We calculated the lattice parameters a for 8 crystals of space group Ibam that contain tin, using PBE in VASP, and collected the results in the table that follows. The mean atomic mass isn't a result of the calculations. It follows directly from the formula.

```
crystal        a (Å)  mean atomic mass (u)
Er2Fe3Sn5     10.174                   110
Nd2Mn3Ge3Sn2  10.346                    91
Er2Fe2CoSn5   10.162                   110
Nb2V2Fe2Sn5    8.497                    90
Dy2Co3Si3Sn2   9.868                    82
V2Fe3Sn3       9.900                    78
ZnSnO3        10.441                    46
Sc4Mn2Al2Sn3   8.192                    64
```

ZnSnO3 comes out with the largest lattice parameter a in the table, 10.441 Å, while Sc4Mn2Al2Sn3 has the smallest, 8.192 Å. Knowing the mean atomic mass of a crystal here doesn't tell you much about its lattice parameter a, since the two aren't related in any obvious way.